Using CP2K, the densities of states near the Fermi level of the 14 crystals of space group I4/mmm collected in this table were computed with PBE. For every crystal, the structure entering these calculations had first been relaxed with r2SCAN. The mean atomic mass is not a calculated result but follows directly from the chemical formula.

```
crystal	DOS within 0.2 eV of the Fermi level (states/eV per atom)	mean atomic mass (u)
YRu2P2	0.364	70.6
LaGa2Pd2	0.784	98.2
Cd4CBr4	0.016	86.8
ZrW2N3	0.492	83.5
LaGe2	0.435	94.7
ZrTa2N3	0.366	82.5
In2TeO2	0.205	77.8
Bi2TeO2	0.047	115.5
CaPd2As2	0.379	80.6
LaSi2	0.404	65.0
LaPd2As2	0.317	100.3
LaC2	0.308	54.3
Zr2TaN3	0.355	67.6
TaV2N3	0.743	54.1
```

Within this set, the density of states near the Fermi level does not follow the mean atomic mass in any obvious way. The series LaC2 0.308 states/eV per atom, LaSi2 0.404 states/eV per atom, LaGe2 0.435 states/eV per atom shows a steady rise of the density of states near the Fermi level as one element is exchanged for those below it in its group.